The band gap and surface energy of 11 films that contain selenium were computed with VASP 6.6.1, using PBEsol, and are shown in the following table.

| crystal | crystal structure | film | band gap (eV) | surface energy (J/m²) |
|---|---|---|---|---|
| BiSbSe3(100) | Pnma | 17.4 Å | 0.930 | 0.13 |
| GaCuSeS(11-20) | P3m1 | 7.7 Å | 0.715 | 0.20 |
| In2CdSe4(101) | I-42m | 5.2 Å | 1.328 | 0.35 |
| Bi2Se(10-10) | P-3m1 | 10.8 Å | 0.000 | 0.41 |
| HfSnSe4(001) | I4_1/a | 6.9 Å | 0.000 | 0.47 |
| ScTlSe2(11-20) | R-3m | 7.8 Å | 1.274 | 0.53 |
| PdSe(11-20) | NiAs type | 3.8 Å | 0.000 | 0.54 |
| CuSe2(100) | Pnnm | 9.9 Å | 0.000 | 0.54 |
| CoSe(10-10) | NiAs type | 9.2 Å | 0.000 | 0.66 |
| VSe(10-10) | NiAs type | 6.3 Å | 0.000 | 0.67 |
| MnFeSeS(11-20) | R3m | 5.2 Å | 0.000 | 0.80 |

If one sorts the crystals by band gap, the surface energy mostly moves the other way: a larger band gap tends to come with a lower surface energy. The tendency does not hold for In2CdSe4(101) and BiSbSe3(100). With 1.328 eV against 0.930 eV, In2CdSe4(101) has the larger band gap, but with 0.35 J/m² against 0.13 J/m², its surface energy is higher. Another such case is ScTlSe2(11-20) compared with GaCuSeS(11-20). The band gap of ScTlSe2(11-20), 1.274 eV, is larger than the 0.715 eV found for GaCuSeS(11-20), yet the surface energy of ScTlSe2(11-20) (0.53 J/m²) is higher than that of GaCuSeS(11-20) (0.20 J/m²). No crystal in the table exceeds the surface energy of MnFeSeS(11-20), which is 0.80 J/m², and none falls below that of BiSbSe3(100), which is 0.13 J/m².